## Crystals that contain nickel: minimum optical phonon frequency and density

SevenNet-0 calculations in SevenNet give the minimum optical phonon frequency and density of the 14 crystals that contain nickel listed here.

| crystal | structure | min. optical phonon at Γ (cm⁻¹) | density (g/cm³) |
|---|---|---|---|
| CoNi2Ge6 | P-3m1 | 51.6 | 7.2 |
| Ni7PtSi4 | Pmm2 | -62.8 | 8.6 |
| CoNiRu | Cm | 86.0 | 10.1 |
| NiCuPt2 | P-6m2 | 47.8 | 15.3 |
| Al2CoNi | P4/mmm | 145.9 | 6.0 |
| MnFe2Ni3B6 | Amm2 | 104.0 | 7.0 |
| Ni2PdPt | C2/m | 96.1 | 12.9 |
| ThNi2 | cubic Laves | 72.8 | 11.9 |
| Ni3IrSi2 | P-3m1 | 66.7 | 10.0 |
| FeCoNi2B2 | Fmm2 | -240.4 | 8.0 |
| Ta4Al11Ni | C222 | 10.7 | 7.2 |
| LaCdNiSi | Cmmm | 62.2 | 6.7 |
| Co2NiPt | I4/mmm | 121.6 | 12.7 |
| Co2NiPt3 | C2/m | 53.3 | 15.5 |

The minimum optical phonon frequency is highest for Al2CoNi and lowest for FeCoNi2B2, at 145.9 cm⁻¹ and -240.4 cm⁻¹. The minimum optical phonon frequency does not follow the density in any clear way here.

Negative entries in the table denote imaginary frequencies. Where one appears, the structure is not stable in this form.